Here are 14 silicon-doped crystals, each with its substitution energy, distance to the site's neighbours and change in volume per atom as calculated by PET-OMat-S+D3(BJ). The calculations were run in UPET 0.3.1.

```
crystal      crystal structure                                                                defect  substitution energy (eV)  mean distance to neighbours (Å)  change in volume (%)
InSe                  P6_3/mmc                                            Si-doped, cell of 32 atoms                      1.19                            2.442                  -1.3
AlGaInN3                  Imm2                                            Si-doped, cell of 30 atoms                     -2.31                            1.799                  -3.6
AlGa5As3P3                  Cm                                            Si-doped, cell of 36 atoms                      1.19                            2.355                  -0.1
Sb2TeSeS                   R3m                                            Si-doped, cell of 35 atoms                     -0.01                            2.200                  -1.3
SbI3                       R-3  Si-doped, −0.5% biaxial strain in the (0001) plane, cell of 32 atoms                      0.93                            2.870                  -0.8
AlBP2                     P3m1                                            Si-doped, cell of 36 atoms                     -0.30                            2.298                   2.4
Al5In2As4P3                R3m                                            Si-doped, cell of 42 atoms                      2.09                            2.436                   0.8
GeC7                     P-43m                                            Si-doped, cell of 64 atoms                     -2.15                            1.760                  -0.5
MgGa2GeN4                  I-4                                            Si-doped, cell of 40 atoms                     -1.58                            1.778                  -1.3
LaGaO3                    R-3c                                            Si-doped, cell of 30 atoms                     -1.47                            1.827                  -2.6
Al2Ga2SbAs3                 C2                                            Si-doped, cell of 32 atoms                      1.29                            2.394                  -0.1
InAs               zinc blende                                            Si-doped, cell of 32 atoms                      1.29                            2.565                  -0.3
B2SbAs                     R3m                                            Si-doped, cell of 28 atoms                     -0.86                            2.029                  -2.6
Ga2In2Se3S                P3m1    Si-doped, +1% biaxial strain in the (0001) plane, cell of 32 atoms                      1.22                            2.448                   0.0
```

Of all the crystals in the table, Si-doped AlBP2 has the largest change in volume per atom, at 2.4 %, and Si-doped AlGaInN3 has the smallest, at -3.6 %. There is a general tendency in the table for a larger change in volume per atom to go along with a higher substitution energy. Compare Si-doped AlBP2 and Si-doped InAs: the change in volume per atom is larger for Si-doped AlBP2 (2.4 %, against -0.3 %), while the substitution energy is lower (-0.30 eV, against 1.29 eV). Of the crystals in the table, 3 contain phosphorus. Their mean change in volume per atom is 1.0 %, against -1.3 % for the others.